Table of volumes per atom for crystals that contain selenium

In this exercise we work with 10 crystals that contain selenium, whose volumes per atom were computed at the rev-vdW-DF2 level in Quantum ESPRESSO 7.5. Only the mean atomic mass was obtained without calculation, simply from the formula.

| crystal | structure | mean atomic mass (u) | volume per atom (Å³) |
|---|---|---|---|
| Co2SeSO | P-6m2 | 48.98 | 13.1 |
| Nb2SeS3 | P3m1 | 60.16 | 20.2 |
| NbMoSe2S2 | P-6m2 | 68.49 | 19.9 |
| CrNi2Se4 | P-42m | 69.32 | 21.2 |
| GeSe | R3m | 75.80 | 23.1 |
| Ge2Sn2TeSe2S | Pm | 87.54 | 26.4 |
| Ge2TeSe | Pmc2_1 | 87.96 | 26.0 |
| GeSb4Se4 | P-3m1 | 97.28 | 27.1 |
| MoTeSe | P3m1 | 100.84 | 23.0 |
| TaSe2 | P6_3/mmc | 112.96 | 22.3 |

The volume per atom ranges from 13.1 Å³ for Co2SeSO up to 27.1 Å³ for GeSb4Se4. As a rule, though not without exceptions, a higher mean atomic mass goes together with a larger volume per atom in this table. Compare TaSe2 with Ge2Sn2TeSe2S. With 112.96 u against 87.54 u, TaSe2 has the higher mean atomic mass, and still its volume per atom is smaller: 22.3 Å³ against 26.4 Å³. MoTeSe and Ge2TeSe do not follow the tendency either. Here MoTeSe has the higher mean atomic mass, at 100.84 u against 87.96 u for Ge2TeSe, while its volume per atom is smaller, with 23.0 Å³ against 26.0 Å³. If only the 4 crystals that contain germanium are taken, the mean volume per atom is 25.6 Å³. Without them it is 19.9 Å³.